We calculated the minimum optical phonon frequency and shear modulus of 14 crystals that contain molybdenum with PET-OMat-S, using UPET, and the results are listed below.

```
crystal            min. optical phonon at Γ (cm⁻¹)  shear modulus (GPa)
GaMo4Te8 (F-43m)                              65.0                 40.5
AgMo (Cmmm)                                  116.8                 45.4
Ag2Pt2WMo3 (Pmm2)                             56.0                 59.9
CoNiCuMo (I-4m2)                             167.3                 71.8
Pt4RuMoSi6 (Pm)                               44.1                 73.9
Nb2Mo3 (R-3m)                                193.7                 77.3
Li2IrMoO6 (R-3)                               66.4                 90.0
CoNiMo6 (Pm-3)                               116.0                 91.3
CoNiMo2 (Pmmm)                               106.2                102.6
TaCo4Ni2Mo (Amm2)                            108.9                109.8
W3Mo5 (Cmm2)                                  48.4                122.9
WMoN2 (P-6m2)                                 88.7                130.9
TaWMoP3 (P3m1)                               120.5                136.9
W3MoSi7Ge (Imm2)                             145.9                151.4
```

In this table there is no clear relation between shear modulus and minimum optical phonon frequency. The highest minimum optical phonon frequency in the table belongs to Nb2Mo3 (193.7 cm⁻¹). The lowest minimum optical phonon frequency belongs to Pt4RuMoSi6 (44.1 cm⁻¹).